Given: the bulk modulus and band gap of 16 crystals that contain phosphorus, as calculated with HSE06 in the unnamed code.

| crystal | structure | bulk modulus (GPa) | band gap (eV) |
|---|---|---|---|
| PNO | I2_12_12_1 | 55 | 6.8 |
| Ag2AsPN4 | I-4 | 169 | 2.7 |
| Ag3P | ReO3 type | 46 | 2.0 |
| Ga2CuPS2 | I-4m2 | 81 | 1.6 |
| Al3CuP2Te2 | P-4m2 | 70 | 1.3 |
| Al2B4Sb2As3P | Cm | 103 | 1.1 |
| Al2B4Sb2AsP3 | Cm | 109 | 1.1 |
| Na3P | ReO3 type | 14 | 0.9 |
| CrMoP2 | P-3m1 | 228 | 0.0 |
| MoP | NiAs type | 246 | 0.0 |
| MoP2 | C2/m | 204 | 0.0 |
| Mo3As2P | P-62c | 224 | 0.0 |
| CrMoP2 | P-6m2 | 229 | 0.0 |
| GaP | rock salt | 102 | 0.0 |
| GaAu5P | P4/mmm | 116 | 0.0 |
| Y2TaP3O | Immm | 121 | 0.0 |

As a tendency, the band gap is smaller where the bulk modulus is higher. Ag2AsPN4 and Na3P go against it. Although the bulk modulus of Ag2AsPN4 (169 GPa) is higher than that of Na3P (14 GPa), its band gap (2.7 eV) is larger than the 0.9 eV of Na3P.